Films that contain boron: density of states near the Fermi level and mean nearest-neighbour distance

I calculated the density of states near the Fermi level and mean nearest-neighbour distance of 8 films that contain boron with r2SCAN in GPAW 26.7.0, and the results are in the table below.

| crystal | crystal structure | film | DOS within 0.2 eV of the Fermi level (states/eV per atom) | mean nearest-neighbour distance (Å) |
|---|---|---|---|---|
| RuB2(100) | Pmmn | 7.1 Å | 0.29 | 1.880 |
| AlB2(10-11) | – | 10 Å, Al at the surface | 0.09 | 1.896 |
| Ti2Al3B10(10-11) | – | 10 Å, Ti at the surface | 0.35 | 1.900 |
| Al3In2B10(10-11) | – | 10 Å, In at the surface | 0.14 | 1.914 |
| MoB2(11-20) | P6/mmm | 6.0 Å | 0.52 | 1.931 |
| MoB(001) | Cmcm | 9.2 Å | 0.62 | 2.041 |
| AlMoB(001) | Cmcm | 6.2 Å | 0.66 | 2.156 |
| BaIr2B2(101) | I4/mmm | 11.1 Å | 0.44 | 2.255 |

Of all the crystals here, AlMoB(001) has the highest density of states near the Fermi level (0.66 states/eV per atom), while AlB2(10-11) has the lowest (0.09 states/eV per atom). There is a general tendency for the mean nearest-neighbour distance and the density of states near the Fermi level to rise together, though not in every case. BaIr2B2(101) and MoB(001) go against this. The mean nearest-neighbour distance of BaIr2B2(101) is larger (2.255 Å against 2.041 Å), but its density of states near the Fermi level is lower than that of MoB(001) (0.44 states/eV per atom against 0.62 states/eV per atom). If you separate the 3 crystals that contain molybdenum from the others, the mean density of states near the Fermi level comes to 0.60 states/eV per atom for them and 0.26 states/eV per atom for the rest.